### Computed mean nearest-neighbour distance and density of states near the Fermi level of selected sheets that contain molybdenum

The 7 sheets that contain molybdenum in the following table were each treated with WC in SIESTA, and the table shows the calculated mean nearest-neighbour distance and density of states near the Fermi level.

| crystal | mean nearest-neighbour distance (Å) | DOS within 0.2 eV of the Fermi level (states/eV per atom) |
|---|---|---|
| NbMoS4 | 2.42 | 0.50 |
| VMoS4 | 2.36 | 0.54 |
| NbWMoS6 | 2.42 | 0.36 |
| ZrTaMoTe6 | 2.79 | 0.61 |
| MoTe2 | 2.75 | 0.22 |
| VMoTe4 | 2.70 | 0.73 |
| ZrTaMoSe6 | 2.60 | 0.52 |

The mean nearest-neighbour distance ranges from 2.36 Å for VMoS4 to 2.79 Å for ZrTaMoTe6. No clear trend links the density of states near the Fermi level to the mean nearest-neighbour distance in these results.